The table lists formation energy and shear modulus for 12 crystals that contain palladium. I calculated every value with PET-OMat-S, running UPET.

| crystal | formation energy (eV/atom) | shear modulus (GPa) |
|---|---|---|
| CoNiPd (P3m1) | 0.065 | 81 |
| Ni2AuPd (I-4m2) | 0.048 | 32 |
| Al4NiPd (P4/mmm) | -0.451 | 54 |
| Co2NiPd2Si10 (Immm) | -0.342 | 32 |
| PdRuSi2 (Pmn2_1) | -0.584 | 95 |
| Pd4Si3Ge (P2_1) | -0.503 | 47 |
| MnFe2Ni4Pd (Pmmm) | -0.048 | 71 |
| CoPdB2 (P2_1/m) | -0.111 | 76 |
| Zr2Ni4PdIrSi8 (Pm) | -0.498 | 55 |
| In2Ni3Pd3Sb2 (Pmm2) | -0.222 | 28 |
| Mn2Ni4PdPt (Pmm2) | -0.183 | 81 |
| FeCo3Ni3Pd2 (P31m) | 0.026 | 90 |

Between the shear modulus and the formation energy there is no clear connection in these results. On average, the formation energy is -0.482 eV/atom for the 4 crystals that contain silicon and -0.110 eV/atom for the others. Of all the crystals here, CoNiPd has the highest formation energy (0.065 eV/atom) and PdRuSi2 the lowest (-0.584 eV/atom).